Let us work through a set of 9 crystals that contain cadmium. Their mean nearest-neighbour distance and band gap were calculated with VASP 6.6.1 at the OFR2 level and are listed below. The mean atomic mass needs no calculation of the electronic structure. The formula is enough to give it.

| crystal | mean nearest-neighbour distance (Å) | mean atomic mass (u) | band gap (eV) |
|---|---|---|---|
| CdSiP2 (I-42d) | 2.33 | 51 | 1.42 |
| Cd4SeS3 (Cm) | 2.54 | 78 | 1.07 |
| AlCd2AgSe4 (I-42m) | 2.48 | 84 | 0.98 |
| InCdPS (R3m) | 2.53 | 73 | 0.84 |
| GaCd2AgSe4 (I-42m) | 2.49 | 90 | 0.59 |
| InCd2AgSe4 (I-42m) | 2.61 | 95 | 0.37 |
| TlCd2AgSe4 (I-42m) | 2.63 | 107 | 0.00 |
| CdAu2GeTe4 (I-42m) | 2.68 | 136 | 0.00 |
| InCd2N (R-3m) | 2.53 | 88 | 0.00 |

A simple case is AlCd2AgSe4 0.98 eV, GaCd2AgSe4 0.59 eV, InCd2AgSe4 0.37 eV, TlCd2AgSe4 0.00 eV. Moving down the group, the band gap decreases at every step. In most rows, the mean atomic mass is lower when the band gap is larger. This is a tendency rather than a strict rule. An exception appears with InCd2AgSe4 and InCd2N. Although InCd2AgSe4 has the larger band gap (0.37 eV against 0.00 eV), its mean atomic mass of 95 u is higher than the 88 u of InCd2N.

As always with such calculations, they do not show whether all of these crystals can be made, and some have only been studied on paper.